We calculated minimum direct gap and effective hole mass for 8 crystals that contain phosphorus with SCAN+rVV10, using VASP 6.6.1, and put the results in the table below.

```json
[
  {"crystal": "Al3AsP2 (P-4m2)", "minimum direct gap (eV)": 1.7, "hole mass (mₑ)": 0.353},
  {"crystal": "Zn2SiSnP4 (I-4)", "minimum direct gap (eV)": 1.7, "hole mass (mₑ)": 0.247},
  {"crystal": "Al3CuP2S2 (P-4m2)", "minimum direct gap (eV)": 1.5, "hole mass (mₑ)": 0.785},
  {"crystal": "AlGaBP3 (P3m1)", "minimum direct gap (eV)": 1.4, "hole mass (mₑ)": 0.297},
  {"crystal": "AlGeP (P3m1)", "minimum direct gap (eV)": 1.3, "hole mass (mₑ)": 0.174},
  {"crystal": "InB4Sb4P (I-4)", "minimum direct gap (eV)": 1.3, "hole mass (mₑ)": 0.229},
  {"crystal": "AlGaTlP3 (P3m1)", "minimum direct gap (eV)": 0.8, "hole mass (mₑ)": 0.186},
  {"crystal": "Ga4SbAs2P (P-42m)", "minimum direct gap (eV)": 0.4, "hole mass (mₑ)": 0.084}
]
```

The largest effective hole mass in the table belongs to Al3CuP2S2, at 0.785 mₑ, and the smallest to Ga4SbAs2P, at 0.084 mₑ. In most cases, a crystal with a larger minimum direct gap also has a larger effective hole mass. It doesn't hold for Zn2SiSnP4 compared with Al3CuP2S2. Its minimum direct gap is larger (1.7 eV against 1.5 eV), yet its effective hole mass, at 0.247 mₑ, is smaller than that of Al3CuP2S2, at 0.785 mₑ.